Listed below are 15 crystals of space group Pm-3m with their Debye temperature, elastic constant C11, volume per atom and elastic constant C44, calculated in UPET at the PET-OMat-S level.

```
crystal,elastic Debye temperature (K),C11 (GPa),volume per atom (Å³),C44 (GPa)
SrEu3O4,375.75,190.17,16.72,60.2
Ca3SiN,473.35,110.29,22.20,38.6
MnIr3N,306.17,343.11,13.64,66.8
Nb4CN3,563.24,567.75,11.15,69.9
Cd4Te3S,206.44,89.64,27.03,19.3
TiTa3B4,490.39,496.19,12.00,91.0
GaCd3C,153.68,69.27,20.43,9.8
Ni4N,434.81,337.00,10.31,46.4
Sc3GaC,569.09,218.61,18.03,78.1
S,359.78,136.39,17.23,18.2
Mn3GaN,459.74,269.91,10.78,62.1
Ta3NbC4,548.60,643.01,11.27,136.1
ZnNi3C,435.76,364.47,10.64,40.9
Mn3PdN,333.47,211.13,12.20,40.8
ZrHf3N4,485.75,513.26,11.77,103.1
```

- The volume per atom ranges from 10.31 Å³ for Ni4N to 27.03 Å³ for Cd4Te3S.
- Across the table, the volume per atom mostly decreases as the elastic constant C11 increases.
- TiTa3B4 and Mn3GaN depart from this tendency. The elastic constant C11 of TiTa3B4 is higher (496.19 GPa against 269.91 GPa), but its volume per atom is larger (12.00 Å³ against 10.78 Å³).